Crystals of three elements, with calculated density and effective electron mass

The following 13 crystals of three elements were calculated with LDA in CP2K 2026.2, and the table reports their density and effective electron mass.

| crystal | density (g/cm³) | electron mass (mₑ) |
|---|---|---|
| Al2BP3 (P3m1) | 2.6 | 0.331 |
| Mg6TeSe5 (P31m) | 3.4 | 0.170 |
| Mg2SnO4 (Imma) | 4.8 | 0.294 |
| Cd3SeS2 (Imm2) | 5.2 | 0.073 |
| Cd4TeS3 (Pmm2) | 5.3 | 0.066 |
| MoTeSe (C2/m) | 7.5 | 0.527 |
| ScAlO3 (cubic perovskite) | 4.4 | 0.555 |
| BiSCl (Pnma) | 6.3 | 0.808 |
| GaAlSb2 (P3m1) | 5.0 | 0.080 |
| Ge5SnN8 (Pm) | 5.6 | 0.263 |
| Mg3Zn2O5 (I4/mmm) | 5.0 | 0.274 |
| Ge3SnO8 (C2/m) | 6.6 | 0.228 |
| B6PN5 (P-6m2) | 2.3 | 0.118 |

The effective electron masses range from 0.066 mₑ for Cd4TeS3 to 0.808 mₑ for BiSCl. The density and the effective electron mass appear to be unrelated for the crystals considered here.